Listed below are 17 crystals that contain germanium with their maximum atomic spin moment, formation energy and volume per atom, as computed with PBE+U in VASP. Unlike the other columns, the mean atomic mass is obtained directly from the formula and not from the calculations.

| crystal | max. spin moment of an atom (μB) | formation energy (eV/atom) | volume per atom (Å³) | mean atomic mass (u) |
|---|---|---|---|---|
| NaVGeO5 (C2/c) | 0.00 | −2.21 | 12.1 | 28.3 |
| VGe2PbO7 (Ama2) | 1.07 | −2.07 | 14.7 | 46.9 |
| NiAg2GeO4 (Pc) | 1.79 | −1.17 | 14.1 | 51.4 |
| Li2Mn3GeO8 (Cmc2_1) | 3.83 | −2.09 | 10.1 | 27.1 |
| NaMnGeO4 (Cmcm) | 3.90 | −2.03 | 12.0 | 30.7 |
| MnTlGe2O6 (C2/c) | 3.96 | −1.87 | 13.8 | 50.1 |
| Sr3Fe2Ge4O14 (C2) | 4.28 | −2.45 | 13.8 | 38.7 |
| Ca3MnGe2O8 (C2/c) | 4.62 | −2.72 | 13.5 | 32.0 |
| Eu2Re15Ge2 (R-3m) | 6.61 | 0.28 | 17.2 | 170.6 |
| EuRh9Ge4 (I4/mcm) | 6.71 | −0.41 | 16.2 | 97.8 |
| Eu2RuGe3 (P6_3/mmc) | 6.73 | −0.41 | 23.2 | 103.8 |
| EuFe4Ge2 (P4_2/mnm) | 6.74 | −0.13 | 15.8 | 74.4 |
| CaEuGe (Pnma) | 6.76 | −0.61 | 30.3 | 88.2 |
| GdPt3Ge (P4/nmm) | 6.89 | −0.86 | 18.9 | 163.0 |
| Gd2Ga2Ge5 (C2/m) | 6.93 | −0.40 | 21.0 | 90.8 |
| GdZn2Ge (Pnma) | 6.96 | −0.34 | 19.8 | 90.2 |
| GdMn6GaGe5 (P6mm) | 7.03 | −0.27 | 14.7 | 70.8 |

A higher mean atomic mass tends to accompany a larger volume per atom, though not in every case. Eu2Re15Ge2 departs from this tendency: its mean atomic mass is higher than that of CaEuGe (170.6 u against 88.2 u), yet its volume per atom is smaller (17.2 Å³ against 30.3 Å³). The volume per atom is largest for CaEuGe, at 30.3 Å³, and smallest for Li2Mn3GeO8, at 10.1 Å³.